# Overview of minimum direct gaps for crystals that contain antimony

Below are 7 crystals that contain antimony with their minimum direct gaps, as calculated in GPAW with r2SCAN. The mean atomic mass is not a calculated result. It follows directly from the formula.

```
crystal       structure  mean atomic mass (u)  minimum direct gap (eV)
CuSbTeSe            R3m                  98.0                     0.23
TaBi2SbO8          P2/c                  70.7                     3.15
B2SbP               R3m                  43.6                     1.67
AuSbS2              R3m                  95.7                     0.40
AlIn5SbAs5           Pm                  91.5                     0.25
NaLi5Sb2           P3m1                  37.7                     1.90
Zn2Si2SbAsP2         P1                  55.7                     1.11
```

On the whole, the minimum direct gap and the mean atomic mass move in opposite directions: a larger minimum direct gap tends to come with a lower mean atomic mass. TaBi2SbO8 and B2SbP do not follow this. The minimum direct gap of TaBi2SbO8 is larger (3.15 eV versus 1.67 eV), but its mean atomic mass of 70.7 u is higher than the 43.6 u of B2SbP. Of all crystals in the table, TaBi2SbO8 has the largest minimum direct gap (3.15 eV) and CuSbTeSe the smallest minimum direct gap (0.23 eV).